**Results for crystals that contain strontium: band gaps**

This table lists the band gaps of 11 crystals that contain strontium, calculated with B3LYP in VASP. Before these calculations, all structures had been relaxed with PBEsol. Unlike the other columns, the mean atomic mass is simply worked out from each formula.

```
crystal            structure  mean atomic mass (u)  band gap (eV)
SrIF                  P4/nmm                  77.8           5.94
SrHfO3      cubic perovskite                  62.8           5.65
SrBrF                 P4/nmm                  62.2           6.85
BaSrZrHfO6              Pmmm                  59.1           5.35
Sr2ZrHfO6               P4/m                  54.1           5.39
Sr2HfTiO6               P4/m                  49.8           4.24
SrClF                 P4/nmm                  47.4           7.71
SrZrO3      cubic perovskite                  45.4           5.27
Sr2ZrTiO6             P4/mmm                  41.0           3.56
SrTi2GeO6             P4/mmm                  35.2           3.69
SrCaF4                  R-3m                  33.9           9.38
```

The band gap doesn't follow the mean atomic mass in any obvious pattern across this table. The largest band gap in the table belongs to SrCaF4, at 9.38 eV, and the smallest band gap belongs to Sr2ZrTiO6, at 3.56 eV.